**Values of band gap, Debye temperature and minimum optical phonon frequency for a set of crystals that contain germanium**

We look at 8 crystals that contain germanium in this table. The columns hold the band gap, Debye temperature and minimum optical phonon frequency. Every value was calculated with VASP using PBEsol.

| crystal | structure | band gap (eV) | elastic Debye temperature (K) | min. optical phonon at Γ (cm⁻¹) |
|---|---|---|---|---|
| MgHgGe2As4 | I-4 | 0.0 | 246 | 36.49 |
| Mg2Ge | Pnma | 0.0 | 334 | 60.67 |
| Si2Ge | I4_1/amd | 0.4 | 496 | 97.53 |
| Si7Ge | P-4m2 | 0.4 | 567 | 101.41 |
| Zn2GeSnN4 | Pc | 0.8 | 508 | 107.69 |
| GeCS4 | I-4 | 1.6 | 351 | 112.27 |
| ZrGeO4 | P4/nbm | 3.6 | 548 | 140.16 |
| Mg4SiGeO8 | F-43m | 3.9 | 812 | 198.89 |

In this set, Mg4SiGeO8 has the highest minimum optical phonon frequency: 198.89 cm⁻¹. MgHgGe2As4 lies at the other end, with 36.49 cm⁻¹. A rough rule holds in this set. A higher minimum optical phonon frequency tends to come with a larger band gap. Treat it as a tendency only.